# Crystals that contain chlorine, calculated elastic constant C33, entropy at 298 K and minimum optical phonon frequency

The table below lists the elastic constant C33, entropy at 298 K and minimum optical phonon frequency of 8 crystals that contain chlorine, calculated with PBEsol in Quantum ESPRESSO.

\begin{tabular}{lrrr}
\hline
crystal & C33 (GPa) & entropy at 298 K (J/(K·mol of atoms)) & min. optical phonon at Γ (cm⁻¹) \\
\hline
Ca2NCl (R-3m) & 113 & 25 & 130.0 \\
AlCl3 (R-3c) & 108 & 28 & 116.1 \\
Sr2NCl (R-3m) & 93 & 32 & 108.2 \\
SrClF (P4/nmm) & 78 & 32 & 104.6 \\
CaClF (P4/nmm) & 69 & 28 & 139.9 \\
BeCl2 (P3\_121) & 67 & 27 & 51.4 \\
BaSrCl4 (P4/mmm) & 65 & 39 & 71.0 \\
Ca2PCl (R-3m) & 56 & 32 & 94.9 \\
\hline
\end{tabular}

As a rule, where the minimum optical phonon frequency was higher, the elastic constant C33 was higher too. Against the tendency, CaClF shows a higher minimum optical phonon frequency than AlCl3 (139.9 cm⁻¹ vs. 116.1 cm⁻¹), while its elastic constant C33 is lower (69 GPa vs. 108 GPa). Comparing Ca2PCl with BeCl2 gave one more exception. For Ca2PCl, the minimum optical phonon frequency was higher (94.9 cm⁻¹ as opposed to 51.4 cm⁻¹), whereas the elastic constant C33 was lower (56 GPa as opposed to 67 GPa).